# Sheets that contain zirconium: calculated mean nearest-neighbour distance and band gap

For each of 6 sheets that contain zirconium, the workflow calculated the mean nearest-neighbour distance and band gap with PW91, using GPAW. The results are collected in the following table.

| crystal | mean nearest-neighbour distance (Å) | band gap (eV) |
|---|---|---|
| ZrHf2S6 | 2.5574 | 1.255 |
| ZrHf2Se3S3 | 2.5971 | 0.877 |
| ZrTaSe4 | 2.6310 | 0.000 |
| ZrHf2Se6 | 2.6877 | 0.585 |
| ZrSe2 | 2.7006 | 0.509 |
| ZrTeSe | 2.7811 | 0.409 |

Across the table, crystals with a larger band gap mostly have a smaller mean nearest-neighbour distance, although the link is not strict. A counterexample appears with ZrSe2 and ZrTaSe4: with 0.509 eV against 0.000 eV, ZrSe2 has the larger band gap, and still its mean nearest-neighbour distance is larger, at 2.7006 Å compared with 2.6310 Å. Among all entries, ZrTeSe shows the largest mean nearest-neighbour distance and ZrHf2S6 the smallest mean nearest-neighbour distance, with values of 2.7811 Å and 2.5574 Å respectively.